For 11 crystals that contain tin, we report the band gaps as obtained from calculations with HSE06@PBE, run in GPAW 26.7.0. The calculations start from crystal structures that had previously been relaxed with PBE+D3(BJ). The mean atomic mass in the table is not a result of the calculations but follows directly from the chemical formula.

| crystal | band gap (eV) | mean atomic mass (u) |
|---|---|---|
| ZrSn4Se10 (P-3m1) | 0.98 | 90 |
| PtSn2Se4S2 (Cm) | 0.71 | 90 |
| PtSnSeS3 (P3m1) | 1.20 | 81 |
| SnSeS (P1) | 1.40 | 77 |
| Hf2SnS6 (C2/m) | 1.48 | 74 |
| Sn3Se2S4 (C2/m) | 1.46 | 71 |
| ZrSnS4 (P-3m1) | 1.71 | 56 |
| Mg2SnPbO4 (I4mm) | 1.98 | 55 |
| MgCdSn2O4 (Pm) | 1.26 | 55 |
| ZnSnO2 (Pmm2) | 1.95 | 54 |
| MgSn2O3 (P2_1/m) | 1.99 | 52 |

The band gaps and mean atomic masses in the table broadly move in opposite directions, so that a crystal with a larger band gap usually has a lower mean atomic mass. Set against MgCdSn2O4, Hf2SnS6 breaks the pattern: with 1.48 eV its band gap is larger than the 1.26 eV of MgCdSn2O4, but with 74 u its mean atomic mass is higher than the 55 u of MgCdSn2O4. Of all entries, MgSn2O3 has the largest band gap, at 1.99 eV, while PtSn2Se4S2 has the smallest band gap, at 0.71 eV.